Table of minimum optical phonon frequency, Debye temperature, longitudinal speed of sound and bulk modulus for crystals of three elements

This entry recorded the minimum optical phonon frequency, Debye temperature, longitudinal speed of sound and bulk modulus of 10 crystals of three elements. All values were calculated at the PET-OMat-S level with UPET 0.3.1.

```
crystal,structure,min. optical phonon at Γ (cm⁻¹),elastic Debye temperature (K),longitudinal speed of sound (km/s),bulk modulus (GPa)
Ga3In4Sb7,R3m,20,197.35,3.462,38
In7As5P2,R3m,26,249.79,4.122,51
Pd4Si3Ge,Pm,81,334.29,5.075,137
NiIr3Si8,R-3m,51,286.93,5.212,168
Co2Ni3Ru3,P-4m2,127,454.59,5.751,207
HfTiC,Cmmm,107,479.58,6.025,172
ScIn3O6,R3,124,452.73,6.195,154
TaNb3C4,C2/m,89,615.10,7.406,292
Nb3MoN4,P-6m2,127,670.80,8.050,322
NbMoN2,P-3m1,161,715.64,8.221,320
```

The minimum optical phonon frequency ranged from 20 cm⁻¹ for Ga3In4Sb7 to 161 cm⁻¹ for NbMoN2. The table showed a tendency for crystals of higher Debye temperature to have a higher minimum optical phonon frequency. Not every crystal followed this tendency. TaNb3C4, with a Debye temperature of 615.10 K, had a higher Debye temperature than Co2Ni3Ru3 (454.59 K), yet its minimum optical phonon frequency of 89 cm⁻¹ was lower than the 127 cm⁻¹ of Co2Ni3Ru3.